What follows is a table of 9 point defects in crystals that contain oxygen with their gap between filled and empty levels and maximum atomic spin moment. None of the values is measured. All were calculated at the r2SCAN+D3(BJ) level using the unnamed code. The crystal structures were relaxed beforehand with r2SCAN.

```
crystal      crystal structure                                             defect  gap between filled and empty levels (eV)  max. spin moment of an atom (μB)
Mg2Zn3O5                  R-3m                         Ag-doped, cell of 40 atoms                                     0.000                               0.4
CsBe2BO3F2                 R32                         Cl-doped, cell of 36 atoms                                     0.156                               0.1
HfO2                    P2_1/c                         Na-doped, cell of 24 atoms                                     0.662                               0.8
La2Si2O7                P2_1/m                         Cl-doped, cell of 44 atoms                                     0.460                               0.1
Sr2NbAlO6                Fm-3m                         Zn-doped, cell of 40 atoms                                     0.000                               0.2
NaTi2BiO6                   R3  Bi-on-Ti antisite (6-fold site), cell of 40 atoms                                     0.249                               0.1
Hf3SiO8                   Immm                         Sb-doped, cell of 48 atoms                                     0.184                               0.1
LaNbO4                  I4_1/a                                             25% Hf                                     0.000                               0.1
Ba3MgTaNbO9               P3m1                  Nb interstitial, cell of 31 atoms                                     0.361                               1.3
```

In this set, the gap between filled and empty levels does not follow the maximum atomic spin moment in any recognisable way.